Crystals that contain carbon: density of states near the Fermi level and Fermi velocity

Calculations with SCAN in VASP supplied the density of states near the Fermi level and Fermi velocity shown for the 14 crystals that contain carbon in this table. The geometries are taken from an earlier relaxation carried out with PBEsol. No calculation lies behind the mean atomic mass, which is determined by the composition given in the formula.

```
crystal  structure  DOS within 0.2 eV of the Fermi level (states/eV per atom)  mean atomic mass (u)  mean Fermi velocity (×10⁵ m/s)
SnC      rock salt                                                      0.391                 65.36                           6.659
SnC        WC type                                                      0.440                 65.36                           8.303
TaNbCN        P3m1                                                      0.476                 74.97                           3.971
TiTaCN      P4/mmm                                                      0.346                 63.71                           7.993
TaVCN         P3m1                                                      0.620                 64.48                           3.067
TaNbC2        Pmm2                                                      0.764                 74.47                           3.729
Ta2SiC        R-3m                                                      0.626                100.50                           5.398
ZrTaCN      P4/mmm                                                      0.315                 74.55                           9.123
TaSiC2         R3m                                                      0.369                 58.26                           3.770
HfTaCN      P4/mmm                                                      0.305                 96.36                           9.378
TiNbSiC        R3m                                                      0.553                 45.22                           4.516
ZrTaCN        P3m1                                                      0.661                 74.55                           2.991
NbC        WC type                                                      0.763                 52.46                           3.869
ZrWC2        P-6m2                                                      0.152                 74.77                           5.408
```

There is a broad tendency for the density of states near the Fermi level to move opposite to the Fermi velocity, so that a higher Fermi velocity mostly comes with a lower density of states near the Fermi level. Among the crystals that break the pattern are Ta2SiC and TaSiC2, where a higher Fermi velocity for Ta2SiC (5.398 ×10⁵ m/s against 3.770 ×10⁵ m/s) goes with a higher density of states near the Fermi level (0.626 states/eV per atom against 0.369 states/eV per atom). Going down the group, the Fermi velocity rises without interruption, as the series TiTaCN 7.993 ×10⁵ m/s, ZrTaCN (P4/mmm) 9.123 ×10⁵ m/s, HfTaCN 9.378 ×10⁵ m/s shows.